## Results for point defects in crystals that contain oxygen: maximum atomic spin moment, maximum gap near the Fermi level and maximum atomic orbital moment

For 6 point defects in crystals that contain oxygen, maximum atomic spin moment, maximum gap near the Fermi level and maximum atomic orbital moment were calculated with r2SCAN+SOC using VASP 6.6.1. The results are given below. Prior to these calculations, all structures had been relaxed with r2SCAN.

```
crystal,crystal structure,defect,max. spin moment of an atom (μB),max. gap near the Fermi level (eV),max. orbital moment of an atom (μB)
NbPO5,P4/nmm,"Sn-doped, cell of 28 atoms",0.6,3.48,0.168
RhBO3,R-3c,"Pt-doped, cell of 40 atoms",0.5,1.12,0.085
Ta2O5,Cmmm,25% Mo,0.8,1.23,0.071
LaAlO3,R-3c,25% Ni,1.0,1.39,0.038
SiO2,I-42d,25% Li,0.6,4.08,0.003
BeO,wurtzite,6.25% P,0.4,4.32,0.000
```

The largest maximum gap near the Fermi level in the table belongs to BeO with 6.25% P (4.32 eV), the smallest to Pt-doped RhBO3 (1.12 eV). A larger maximum atomic orbital moment mostly goes with a smaller maximum gap near the Fermi level in this table. Sn-doped NbPO5 and Ta2O5 with 25% Mo do not follow this tendency. Sn-doped NbPO5 has the larger maximum atomic orbital moment (0.168 μB against 0.071 μB), but its maximum gap near the Fermi level is larger (3.48 eV against 1.23 eV).